Band gap and effective electron mass of crystals of three elements, calculated values

This brief covers 13 crystals of three elements. Their band gap and effective electron mass, as listed in the table, were calculated with PBE in FLEUR. The crystal structures had been relaxed beforehand with PBEsol. The values of mean atomic mass derive from the composition, not from the calculations.

```json
[
  {"crystal": "CsCaF3 (cubic perovskite)", "band gap (eV)": 7.28, "mean atomic mass (u)": 46, "electron mass (mₑ)": 0.449},
  {"crystal": "MgAl2O4 (spinel)", "band gap (eV)": 5.33, "mean atomic mass (u)": 20, "electron mass (mₑ)": 0.378},
  {"crystal": "Pb2ClF3 (R3m)", "band gap (eV)": 3.95, "mean atomic mass (u)": 84, "electron mass (mₑ)": 0.828},
  {"crystal": "K2BaS2 (P-3m1)", "band gap (eV)": 2.81, "mean atomic mass (u)": 56, "electron mass (mₑ)": 0.337},
  {"crystal": "Al2InN3 (P-3m1)", "band gap (eV)": 2.59, "mean atomic mass (u)": 35, "electron mass (mₑ)": 0.361},
  {"crystal": "K2AgF3 (P-3m1)", "band gap (eV)": 2.15, "mean atomic mass (u)": 41, "electron mass (mₑ)": 0.686},
  {"crystal": "La2TeO2 (I4/mmm)", "band gap (eV)": 2.08, "mean atomic mass (u)": 87, "electron mass (mₑ)": 0.604},
  {"crystal": "CsPbCl3 (cubic perovskite)", "band gap (eV)": 1.94, "mean atomic mass (u)": 89, "electron mass (mₑ)": 0.260},
  {"crystal": "AlInS3 (P6_3/mmc)", "band gap (eV)": 1.21, "mean atomic mass (u)": 48, "electron mass (mₑ)": 0.154},
  {"crystal": "Mg3BiH3 (Pm-3m)", "band gap (eV)": 1.09, "mean atomic mass (u)": 41, "electron mass (mₑ)": 0.202},
  {"crystal": "Mg3Cd2O5 (I4/mmm)", "band gap (eV)": 0.93, "mean atomic mass (u)": 38, "electron mass (mₑ)": 0.233},
  {"crystal": "BaMg2Sb2 (P-3m1)", "band gap (eV)": 0.88, "mean atomic mass (u)": 86, "electron mass (mₑ)": 0.323},
  {"crystal": "Ca4Sb2O (I4/mmm)", "band gap (eV)": 0.86, "mean atomic mass (u)": 60, "electron mass (mₑ)": 0.211}
]
```

- Crystals with a larger band gap tend to have a larger effective electron mass as well.
- The tendency does not hold for MgAl2O4 compared with K2AgF3. Although the band gap of MgAl2O4 is larger, 5.33 eV as opposed to 2.15 eV, its effective electron mass of 0.378 mₑ is smaller than the 0.686 mₑ of K2AgF3.
- A further exception concerns K2BaS2 and La2TeO2. K2BaS2 has the larger band gap (2.81 eV against 2.08 eV), yet its effective electron mass (0.337 mₑ) is smaller than that of La2TeO2 (0.604 mₑ).
- The effective electron mass ranges from 0.154 mₑ for AlInS3 to 0.828 mₑ for Pb2ClF3.
- The 3 crystals that contain fluorine have a mean effective electron mass of 0.654 mₑ, compared with 0.306 mₑ for the rest.